# Films with (11-20) faces: calculated mean nearest-neighbour distance, ionisation energy, band gap and surface energy

The table lists 9 films with (11-20) faces with their mean nearest-neighbour distance, ionisation energy, band gap and surface energy, calculated with PBEsol in Quantum ESPRESSO.

```
crystal            crystal structure   film  mean nearest-neighbour distance (Å)  ionisation energy (eV)  band gap (eV)  surface energy (J/m²)
Hg2TeS(11-20)                    R3m  4.4 Å                               2.5452                   5.259           1.25                    0.1
Zn3Hg2SeS4(11-20)                R3m  7.9 Å                               2.3277                   5.936           1.57                    0.3
SnPb2Te2Se(11-20)              P-3m1  8.9 Å                               2.9054                   4.604           0.64                    0.3
Zn3Cd2S5(11-20)                  R3m  5.9 Å                               2.3117                   6.105           2.27                    0.4
ZnS(11-20)                       R3m  7.6 Å                               2.2611                   6.156           2.61                    0.5
BaSrPI(11-20)                    R3m  9.2 Å                               3.0325                   3.283           1.31                    0.6
NiPtTe2(11-20)                   R3m  3.9 Å                               2.4857                   5.030           0.22                    0.7
ScZnInO4(11-20)                  R3m  6.8 Å                               1.9711                   5.499           1.86                    1.1
MgZn3O4(11-20)                  P3m1  6.5 Å                               1.9036                   5.938           1.80                    1.1
```

Crystals with a higher ionisation energy mostly have a larger band gap as well. The tendency does not hold for NiPtTe2(11-20) and BaSrPI(11-20). Although NiPtTe2(11-20) has the higher ionisation energy, 5.030 eV compared with 3.283 eV, its band gap of 0.22 eV is smaller than the 1.31 eV of BaSrPI(11-20).